# Films with (11-20) faces: computed minimum direct gap and ionisation energy

The table lists 10 films with (11-20) faces. For each, it gives the minimum direct gap and ionisation energy. The values were calculated with r2SCAN+D3(BJ) in GPAW. The geometries came from an earlier relaxation with PBEsol.

\begin{tabular}{lrrrr}
\hline
crystal & crystal structure & film & minimum direct gap (eV) & ionisation energy (eV) \\
\hline
CsBrF6(11-20) & R-3 & 4.0 Å & 3.93 & 8.298 \\
AlP(11-20) & wurtzite & 5.8 Å & 1.82 & 6.019 \\
ZnHgSeS(11-20) & P3m1 & 8.0 Å & 1.68 & 5.883 \\
Ga3As2P(11-20) & P3m1 & 3.9 Å & 2.21 & 5.599 \\
NaBiSe2(11-20) & R3m & 9.8 Å & 1.70 & 5.403 \\
AlCuTe2(11-20) & P3m1 & 4.2 Å & 1.97 & 5.313 \\
CdHg2Te3(11-20) & P3m1 & 6.9 Å & 1.31 & 5.188 \\
GaInAsN(11-20) & P3m1 & 7.2 Å & 0.59 & 4.799 \\
Si2Sn(11-20) & P3m1 & 8.2 Å, H-capped & 1.41 & 4.774 \\
Li3N(11-20) & P6/mmm & 12.6 Å & 1.39 & 3.691 \\
\hline
\end{tabular}

A larger minimum direct gap generally went with a higher ionisation energy. This was a tendency, not a strict rule. An exception appeared with AlCuTe2(11-20). Its minimum direct gap of 1.97 eV exceeded the 1.68 eV of ZnHgSeS(11-20). Its ionisation energy of 5.313 eV was nonetheless lower than that of ZnHgSeS(11-20), which was 5.883 eV. Another case went against the trend. We compared Ga3As2P(11-20) with AlP(11-20). The minimum direct gap was larger for Ga3As2P(11-20) (2.21 eV against 1.82 eV). The ionisation energy of Ga3As2P(11-20) was lower than that of AlP(11-20), though (5.599 eV against 6.019 eV). Of all the crystals, CsBrF6(11-20) reached the largest minimum direct gap: 3.93 eV. GaInAsN(11-20) had the smallest minimum direct gap: 0.59 eV.